# Calculated band gap, electron affinity and ionisation energy of films with (111) faces

The following table gives band gap, electron affinity and ionisation energy for each of 8 films with (111) faces, as calculated at the PBE level in CP2K. Structural relaxation had been done separately, with PBEsol, prior to the calculations reported here.

```
crystal       crystal structure                               film  band gap (eV)  electron affinity (eV)  ionisation energy (eV)
Mg2OsH6(111)              Fm-3m                             15.3 Å          3.314                     2.0                     5.3
Mg2Si(111)         antifluorite                              7.3 Å          1.011                     2.4                     3.4
Cs2ZrI6(111)              Fm-3m                              6.7 Å          1.950                     3.6                     5.6
Si(111)                 diamond                   12.5 Å, H-capped          1.082                     3.7                     4.8
LaB6(111)                 Pm-3m                              4.8 Å          0.162                     4.0                     4.1
Cu2O(111)                 Pn-3m                              4.9 Å          0.766                     4.5                     5.2
Si4Cl(111)                    –  13 Å, H-capped, Cl at the surface          0.959                     4.8                     5.7
Si4F(111)                     –   13 Å, H-capped, F at the surface          0.922                     5.7                     6.6
```

Of all entries, Mg2OsH6(111) shows the smallest electron affinity, 2.0 eV, and Si4F(111) the largest, 5.7 eV. When the crystals are compared pairwise, the one with the larger band gap mostly has the smaller electron affinity. Against this trend, Si4Cl(111) has a larger band gap than LaB6(111) (0.959 eV versus 0.162 eV), and still the electron affinity of Si4Cl(111) is larger: 4.8 eV against 4.0 eV.